# Point defects in crystals that contain arsenic, calculated distance to the site's neighbours and change in volume per atom

The table lists distance to the site's neighbours and change in volume per atom for 10 point defects in crystals that contain arsenic, calculated with PBEsol in the unnamed plane-wave code.

```
crystal	crystal structure	defect	mean distance to neighbours (Å)	change in volume (%)
Ga3InSbAs3	Cm	16.7% C	2.10	-7.49
InAs	zinc blende	B-doped, cell of 32 atoms	2.15	-4.27
Ga2InSbAs2	Imm2	25% Si, −1% biaxial strain in the (001) plane	2.46	-0.24
Al4SbAs3	P-42m	6.25% Si, +1.5% biaxial strain in the (001) plane	2.47	-0.59
GaInAs2	P3m1	Al-doped, cell of 36 atoms	2.50	0.05
Ag3AsS4	Pmn2_1	12.5% Bi	2.52	1.23
AlGa2BAs4	P3m1	Cd-doped, cell of 72 atoms	2.53	0.26
Ga2SbAs	Pmm2	16.7% Sn	2.60	1.72
Al3Sb2As	P3m1	12.5% Te	2.75	1.35
ZrRuAs	P-62m	Hf-doped, cell of 27 atoms	3.03	-0.19
```

Distance to the site's neighbours and change in volume per atom tend to rise together. Compared with Ag3AsS4 with 12.5% Bi, Hf-doped ZrRuAs has the larger distance to the site's neighbours (3.03 Å against 2.52 Å), yet its change in volume per atom of -0.19 % is smaller than the 1.23 % of Ag3AsS4 with 12.5% Bi. Ga2SbAs with 16.7% Sn has the largest change in volume per atom (1.72 %), Ga3InSbAs3 with 16.7% C the smallest change in volume per atom (-7.49 %).